The table lists the maximum zone-centre phonon frequency without LO shift and minimum direct gap of 8 crystals of four elements, as calculated with PBE in GPAW.

| crystal | structure | max. phonon at Γ, no LO shift (cm⁻¹) | minimum direct gap (eV) |
|---|---|---|---|
| La2BiClF2 | P4mm | 260.4 | 0.229 |
| Ca4TeCI2 | C2/m | 426.4 | 1.020 |
| Ca6BiPCl6 | P4/mmm | 313.5 | 1.724 |
| Ca6SbPCl6 | P4/mmm | 307.5 | 1.793 |
| SrMoGeO6 | P312 | 731.8 | 1.960 |
| CsCdIF2 | Pmmm | 301.9 | 2.249 |
| Mg2SiSnN4 | I-4 | 758.3 | 2.333 |
| HfSiGe2O8 | P2 | 805.9 | 2.689 |

Crystals with a larger minimum direct gap tend to have a higher maximum zone-centre phonon frequency without LO shift as well. This does not hold for CsCdIF2 and Ca4TeCI2. The minimum direct gap of CsCdIF2 is larger, 2.249 eV against 1.020 eV, while its maximum zone-centre phonon frequency without LO shift is lower, 301.9 cm⁻¹ against 426.4 cm⁻¹. The largest minimum direct gap in the table is found for HfSiGe2O8 (2.689 eV), the smallest for La2BiClF2 (0.229 eV). The calculations do not indicate whether each crystal can be made, and some of those listed exist only on paper.